Calculated basal-plane product of resistivity and mean free path, c-axis Drude plasma energy and density of states near the Fermi level of crystals of space group P4/nmm

This table shows the basal-plane product of resistivity and mean free path, c-axis Drude plasma energy and density of states near the Fermi level of 14 crystals of space group P4/nmm. None of the values is measured: all were calculated in the unnamed plane-wave code with r2SCAN.

| crystal | basal-plane product of resistivity and mean free path (×10⁻¹⁶ Ω m²) | c-axis Drude plasma energy (eV) | DOS within 0.2 eV of the Fermi level (states/eV per atom) |
|---|---|---|---|
| RhRu | 3.702 | 8.2 | 1.02 |
| NiRu | 3.975 | 6.2 | 1.27 |
| PdRu | 4.186 | 5.2 | 1.00 |
| PtRu | 4.574 | 5.9 | 0.82 |
| Nb2Pd | 8.452 | 4.0 | 0.79 |
| TiVSi | 9.177 | 2.8 | 0.73 |
| TaVSi | 10.739 | 2.7 | 0.70 |
| TaRuGe | 11.441 | 4.4 | 0.58 |
| TaVGe | 13.380 | 3.9 | 0.56 |
| HfTaSi | 13.558 | 2.9 | 0.37 |
| BaMgGa | 14.258 | 0.9 | 0.68 |
| YTiGa | 17.067 | 2.1 | 0.96 |
| NbGeSb | 42.371 | 2.1 | 0.24 |
| NaAlSi | 57.166 | 0.3 | 0.10 |

Of all the crystals listed, NiRu has the highest density of states near the Fermi level, at 1.27 states/eV per atom. The lowest density of states near the Fermi level belongs to NaAlSi, at 0.10 states/eV per atom. The density of states near the Fermi level and the basal-plane product of resistivity and mean free path tend to move in opposite directions: where the density of states near the Fermi level is higher, the basal-plane product of resistivity and mean free path is mostly smaller.

We should not read too much into this tendency. For YTiGa the density of states near the Fermi level is 0.96 states/eV per atom and for TaVSi it is 0.70 states/eV per atom, so YTiGa has the higher density of states near the Fermi level. Its basal-plane product of resistivity and mean free path, however, is larger, at 17.067 ×10⁻¹⁶ Ω m² against 10.739 ×10⁻¹⁶ Ω m². The series NiRu 1.27 states/eV per atom, PdRu 1.00 states/eV per atom, PtRu 0.82 states/eV per atom differs in a single element, taken further down the same group each time. Along it the density of states near the Fermi level drops at every step. The 5 crystals that contain ruthenium have a mean density of states near the Fermi level of 0.94 states/eV per atom, while the others average 0.57 states/eV per atom.